For 16 films with (100) faces, the density of states near the Fermi level and work function were calculated with LDA, using VASP 6.6.1, and the results are collected in the following table.

```
crystal,crystal structure,film,DOS within 0.2 eV of the Fermi level (states/eV per atom),work function (eV)
NaAlSi(100),P4/nmm,10.2 Å,0.2,3.780
Ag3Sn(100),Pmmn,7.1 Å,0.3,4.773
Zn3Al8Ga4Pt3(100),–,"9 Å, Ga at the surface",0.4,4.402
Ni2SiGe(100),P2_1,13.6 Å,0.4,4.826
Pt4Si2GePb(100),–,"7 Å, Pb at the surface",0.4,4.675
ZrTiSi3Ge(100),C2,4.3 Å,0.5,4.245
CoHgPd2O4(100),C2/m,11.8 Å,0.5,4.485
Nb2W2Mo(100),C2/m,19.4 Å,0.6,3.899
Ti2TaSi6(100),–,"7 Å, Ta at the surface",0.6,4.404
Nb2W3Mo2(100),C2/m,14.8 Å,0.7,4.136
TaRe(100),Cmmm,6.3 Å,0.8,4.324
TiAg(100),P4/nmm,7.1 Å,0.9,3.966
W3Mo2(100),C2/m,6.4 Å,1.0,4.644
TiAl3(100),I4/mmm,3.8 Å,1.1,4.428
Ta5W7Mo2(100),–,"11 Å, Mo at the surface",1.2,4.378
TaWMo(100),Fmm2,4.7 Å,1.4,4.307
```

The density of states near the Fermi level does not follow the work function in any evident way here. The 5 crystals that contain molybdenum have a mean density of states near the Fermi level of 1.0 states/eV per atom, while the others have one of 0.6 states/eV per atom. Of the crystals listed, TaWMo(100) has the highest density of states near the Fermi level, 1.4 states/eV per atom, and NaAlSi(100) the lowest, 0.2 states/eV per atom. TaRe(100) and TaWMo(100) have nearly the same work function (4.324 eV and 4.307 eV) but clearly different densities of states near the Fermi level: 0.8 states/eV per atom and 1.4 states/eV per atom.